Table of mean nearest-neighbour distance and surface energy for films with (10-10) faces

Below are the mean nearest-neighbour distance and surface energy of 13 films with (10-10) faces. All values were calculated with CHGNet 0.3.0 in the chgnet package.

```
crystal            crystal structure    film  mean nearest-neighbour distance (Å)  surface energy (J/m²)
KAu2(10-10)                 P6_3/mmc  15.0 Å                                3.014                  0.139
Cd6TeSe2S3(10-10)               P31m  13.0 Å                                2.580                  0.150
Mg6Te2SeS3(10-10)               P31m  12.8 Å                                2.497                  0.290
NiTe(10-10)                NiAs type   6.9 Å                                2.586                  0.334
FeSe(10-10)                NiAs type   9.9 Å                                2.505                  0.344
Ag(10-10)                   P6_3/mmc  10.2 Å                                2.894                  0.515
ZnS(10-10)                    P6_3mc  11.1 Å                                2.289                  0.647
VP(10-10)                  NiAs type  10.9 Å                                2.356                  0.715
CrAg2O2(10-10)                 P-3m1   7.6 Å                                2.081                  0.727
NiPdSi(10-10)                  P-62m  10.7 Å                                2.323                  1.010
CuPt(10-10)                     R-3m   5.4 Å                                2.605                  1.201
Ta2N(10-10)                    P-31m   9.1 Å                                2.118                  1.621
Mg2ZnO3(10-10)                 P-3m1  10.4 Å                                2.009                  2.040
```

Of all entries, the surface energy was highest for Mg2ZnO3(10-10) (2.040 J/m²) and lowest for KAu2(10-10) (0.139 J/m²). A larger mean nearest-neighbour distance tended to go with a lower surface energy. This did not hold for CuPt(10-10) and Mg6Te2SeS3(10-10). CuPt(10-10) had a larger mean nearest-neighbour distance (2.605 Å, against 2.497 Å for Mg6Te2SeS3(10-10)), and yet its surface energy was higher: 1.201 J/m² against 0.290 J/m². Although Cd6TeSe2S3(10-10) and CuPt(10-10) were nearly equal in mean nearest-neighbour distance (2.580 Å, 2.605 Å), the surface energy was 0.150 J/m² for Cd6TeSe2S3(10-10) and 1.201 J/m² for CuPt(10-10). Taken as a group, the 3 crystals that contain tellurium averaged 0.258 J/m² in surface energy, the remaining ones 0.896 J/m².